For 9 crystals that contain nickel I calculated the formation energy and maximum zone-centre phonon frequency without LO shift with optB88-vdW, running the calculations in SIESTA. The table lists the results. The mean atomic mass follows from the chemical formula alone, so it is not a computed result.

<table>
<tr><th>crystal</th><th>structure</th><th>formation energy (eV/atom)</th><th>max. phonon at Γ, no LO shift (cm⁻¹)</th><th>mean atomic mass (u)</th></tr>
<tr><td>NiMo</td><td>CsCl type</td><td>0.263</td><td>50.50</td><td>77.32</td></tr>
<tr><td>NiPtRu2</td><td>Pmmm</td><td>0.118</td><td>211.31</td><td>113.98</td></tr>
<tr><td>Zn2Ni2SbAs</td><td>P4mm</td><td>-0.044</td><td>248.49</td><td>74.14</td></tr>
<tr><td>V6NiCu</td><td>Pm-3</td><td>-0.062</td><td>318.38</td><td>53.49</td></tr>
<tr><td>ZnNi2Re</td><td>Pmmm</td><td>-0.065</td><td>249.88</td><td>92.24</td></tr>
<tr><td>FeCoNiPt</td><td>Pmmm</td><td>-0.132</td><td>244.30</td><td>92.14</td></tr>
<tr><td>NiSi2</td><td>fluorite</td><td>-0.236</td><td>307.29</td><td>38.29</td></tr>
<tr><td>TiZnNi2</td><td>Pmmm</td><td>-0.424</td><td>298.30</td><td>57.66</td></tr>
<tr><td>AlNi</td><td>CsCl type</td><td>-0.668</td><td>260.43</td><td>42.84</td></tr>
</table>

The maximum zone-centre phonon frequency without LO shift is highest for V6NiCu, at 318.38 cm⁻¹, and lowest for NiMo, at 50.50 cm⁻¹. As a rule, the mean atomic mass is lower where the maximum zone-centre phonon frequency without LO shift is higher, though not in every case. ZnNi2Re has a higher maximum zone-centre phonon frequency without LO shift than NiMo (249.88 cm⁻¹ against 50.50 cm⁻¹), yet its mean atomic mass is higher (92.24 u against 77.32 u).